Films that contain oxygen compared by ionisation energy, electron affinity and minimum direct gap

Each row is one of 9 films that contain oxygen, with its calculated ionisation energy, electron affinity and minimum direct gap. The method was PBE+U, and the program was SIESTA. Before these calculations, each structure was relaxed with PBE.

```
crystal,crystal structure,film,ionisation energy (eV),electron affinity (eV),minimum direct gap (eV)
NaCuO2(100),C2/m,11.5 Å,5.79,5.11,0.97
TiGe2O6(001),C2,17.6 Å,8.02,4.15,3.87
MgTiO3(100),C2/m,19.0 Å,7.32,3.71,3.78
TiZnO3(010),Pna2_1,10.2 Å,6.58,3.66,2.95
SrTiO3(100),I4/mcm,11.1 Å,5.90,3.08,2.85
ZrTiO4(100),Pmn2_1,3.9 Å,7.27,3.01,4.26
HfTiO4(100),C2/m,18.3 Å,5.36,2.95,2.46
Sr2HfTiO6(100),I4/m,8.5 Å,5.73,2.58,3.15
Mg2Ti3O8(100),C2/m,9.7 Å,6.02,2.52,3.52
```

Where the minimum direct gap is larger, the ionisation energy is mostly higher too. Sr2HfTiO6(100) and SrTiO3(100) go against this. Sr2HfTiO6(100) has the larger minimum direct gap (3.15 eV against 2.85 eV) but the lower ionisation energy (5.73 eV against 5.90 eV). At the top for ionisation energy stands TiGe2O6(001), with 8.02 eV. At the bottom stands HfTiO4(100), with 5.36 eV.